### Defect formation energy and maximum shift of a host atom computed for a set of point defects in crystals that contain aluminium

Computed values of the defect formation energy and maximum shift of a host atom are given for 8 point defects in crystals that contain aluminium. We used r2SCAN within VASP 6.6.1.

```
crystal    crystal structure                                               defect  defect formation energy (eV)  max. shift of a host atom (Å)
Al3Fe2                I4/mmm                         Fe vacancy, cell of 24 atoms                          0.61                          0.141
Al5GaSb6                P3m1                    Sb interstitial, cell of 37 atoms                          3.44                          1.429
AlIn5As6                P3m1    As-on-In antisite (site 5 of 5), cell of 36 atoms                          2.06                          0.058
YScAlN3                   Cm     Sc-on-Y antisite (site 2 of 2), cell of 24 atoms                         -0.77                          0.079
Nb12Al3In               Pmmm           Al vacancy (site 2 of 2), cell of 31 atoms                          4.13                          0.040
TiTaAl6               P4/mmm                     N interstitial, cell of 33 atoms                         -0.43                          0.099
Al8CuPtW2             P4/mmm  W vacancy (next to 8 Al and 2 Pt), cell of 23 atoms                          2.53                          0.132
MgAl2                   Cmmm           Al vacancy (site 2 of 3), cell of 35 atoms                          0.74                          0.179
```

At 1.429 Å, the Sb interstitial in Al5GaSb6 shows the largest maximum shift of a host atom of the set. The Al vacancy in Nb12Al3In shows the smallest, with 0.040 Å. No systematic dependence of the defect formation energy on the maximum shift of a host atom appears in these data. Each defect is neutral. Its energy is computed for atoms exchanged with the pure elements.